**Computed density of states near the Fermi level, degree of spin polarisation near the Fermi level and net spin moment per atom in crystals of space group C2/m that contain sulfur**

For this exercise I calculated the density of states near the Fermi level, degree of spin polarisation near the Fermi level and net spin moment per atom of 9 crystals of space group C2/m that contain sulfur with PBEsol, running VASP, and collected the results in the table below. The formula alone fixes the mean atomic mass, so this column does not depend on the calculations.

```
crystal   DOS within 0.2 eV of the Fermi level (states/eV per atom)  degree of spin polarisation (%)  mean atomic mass (u)  net moment per atom (μB)
Li2VCoS4                                                       0.41                               74                 31.50                     0.245
Cr2NiS4                                                        0.51                               45                 41.56                     0.611
TiCr2S4                                                        0.52                               28                 40.01                     0.842
Li2VNiS4                                                       0.56                               31                 31.47                     0.082
VMo2S4                                                         0.56                               12                 53.01                     0.230
Cr3S4                                                          0.58                                3                 40.60                     0.988
Li2VFeS4                                                       0.69                                2                 31.11                     0.245
Mn2NiS4                                                        0.72                                7                 42.40                     0.280
Fe3S4                                                          0.72                               16                 42.25                     0.109
```

The degree of spin polarisation near the Fermi level ranges from 2 % for Li2VFeS4 up to 74 % for Li2VCoS4. As a rule, where the density of states near the Fermi level is higher, the degree of spin polarisation near the Fermi level is lower. There are exceptions, such as Fe3S4 and Cr3S4: Fe3S4 has the higher density of states near the Fermi level (0.72 states/eV per atom against 0.58 states/eV per atom), yet its degree of spin polarisation near the Fermi level is higher (16 % against 3 %).